Below you'll find mean nearest-neighbour distance and work function for 14 films that contain nickel. These are calculated values (PBE, run in VASP 6.6.1).

| crystal | crystal structure | film | mean nearest-neighbour distance (Å) | work function (eV) |
|---|---|---|---|---|
| Al5Ni2(11-20) | R-3m | 4.3 Å | 2.491 | 4.408 |
| MnNiTe2(10-10) | P-3m1 | 7.0 Å | 2.628 | 4.606 |
| TiNiSi(001) | P4/nmm | 6.2 Å | 2.493 | 3.401 |
| Ni2Ge3(10-10) | P-3m1 | 7.0 Å | 2.349 | 4.409 |
| NiPd(10-10) | P-3m1 | 9.3 Å | 2.494 | 5.014 |
| Al3Ni2(0001) | P-3m1 | 14.7 Å | 2.439 | 4.328 |
| AlNiCu(010) | Imm2 | 6.6 Å | 2.461 | 4.355 |
| CoNiCu(110) | I4mm | 3.5 Å | 2.384 | 4.789 |
| Ni4PtSi5(001) | – | 11 Å, Pt at the surface | 2.365 | 4.833 |
| NiRu(101) | P4/mmm | 17.0 Å | 2.544 | 5.083 |
| InNiAuSn(11-20) | P3m1 | 4.2 Å | 2.585 | 4.254 |
| In2Ni3Bi2(001) | C2/m | 10.4 Å | 2.601 | 4.173 |
| NiCu2(010) | – | 7 Å, Cu at the surface | 2.488 | 4.695 |
| Ni3Pt(001) | C2/c | 7.3 Å | 2.484 | 5.087 |

Ni3Pt(001) has the largest work function in the table (5.087 eV), and TiNiSi(001) has the smallest work function (3.401 eV). The work function and the mean nearest-neighbour distance don't appear to be related in any obvious way here.